We start from 9 bromine-doped crystals. For each of them the table gives the maximum gap near the Fermi level and maximum atomic spin moment, calculated at the HSE06 level with VASP 6.6.1. The structures used here were not relaxed with the same method: they had been relaxed with r2SCAN beforehand.

| crystal | crystal structure | defect | max. gap near the Fermi level (eV) | max. spin moment of an atom (μB) |
|---|---|---|---|---|
| La2O3 | P-3m1 | Br-doped, cell of 45 atoms | 4.408 | 0.05 |
| BaZrO3 | cubic perovskite | Br-doped, cell of 40 atoms | 3.844 | 0.12 |
| CdCu2SiTe4 | I-42m | Br-doped, cell of 32 atoms | 0.754 | 0.22 |
| Ag3SeNO3 | R3c | Br-doped, cell of 32 atoms | 1.442 | 0.24 |
| CdCu2GeS4 | Pmn2_1 | Br-doped, cell of 32 atoms | 0.732 | 0.25 |
| HfSiO4 | I4_1/amd | Br-doped, cell of 36 atoms | 2.854 | 0.25 |
| GeNi2O4 | spinel | Br-doped, cell of 28 atoms | 0.841 | 1.71 |
| NiO | rock salt | Br-doped, cell of 32 atoms | 1.913 | 1.75 |
| MnH4Cl2O2 | C2/m | Br-doped, cell of 36 atoms | 4.965 | 4.59 |

We looked for a link between the maximum gap near the Fermi level and the maximum atomic spin moment in this table and found none that is clear.